### Table of minimum direct gap, mean nearest-neighbour distance and effective electron mass for crystals of three elements

Below, the minimum direct gap, mean nearest-neighbour distance and effective electron mass are listed for 10 crystals of three elements. These values were obtained from calculations with r2SCAN+D3(BJ) in VASP. The mean atomic mass is listed for reference. It follows from the formula and is not a result of the calculations.

| crystal | minimum direct gap (eV) | mean nearest-neighbour distance (Å) | electron mass (mₑ) | mean atomic mass (u) |
|---|---|---|---|---|
| Ca2PbO4 (Pbam) | 2.20 | 2.220 | 0.393 | 50.19 |
| Sn5Se7S3 (P3m1) | 1.29 | 2.661 | 0.395 | 82.84 |
| MgCd2Cl6 (P-31m) | 4.57 | 2.539 | 0.413 | 51.31 |
| MgHfO3 (P4mm) | 2.97 | 2.004 | 0.419 | 50.16 |
| AlBN2 (Pmm2) | 2.93 | 1.543 | 0.474 | 16.45 |
| PtSnS4 (P3m1) | 1.74 | 2.474 | 0.532 | 73.67 |
| MoTeSe (P6_3mc) | 1.31 | 2.597 | 0.548 | 100.84 |
| GaB3N4 (Imm2) | 2.58 | 1.501 | 0.611 | 19.77 |
| SbSCl (Pnma) | 2.06 | 2.592 | 0.658 | 63.09 |
| ZrHfS4 (P-3m1) | 1.83 | 2.548 | 0.776 | 66.33 |

- The mean nearest-neighbour distance and the mean atomic mass broadly rise together: the crystals with a larger mean nearest-neighbour distance mostly have a higher mean atomic mass.
- An exception is seen with SbSCl and PtSnS4: SbSCl has the larger mean nearest-neighbour distance (2.592 Å against 2.474 Å), yet its mean atomic mass (63.09 u) is lower than that of PtSnS4 (73.67 u).
- The mean nearest-neighbour distance is almost equal for MoTeSe (2.597 Å) and SbSCl (2.592 Å), whereas the mean atomic mass differs clearly, at 100.84 u against 63.09 u.
- Of all crystals listed, Sn5Se7S3 has the largest mean nearest-neighbour distance, at 2.661 Å, and GaB3N4 the smallest, at 1.501 Å.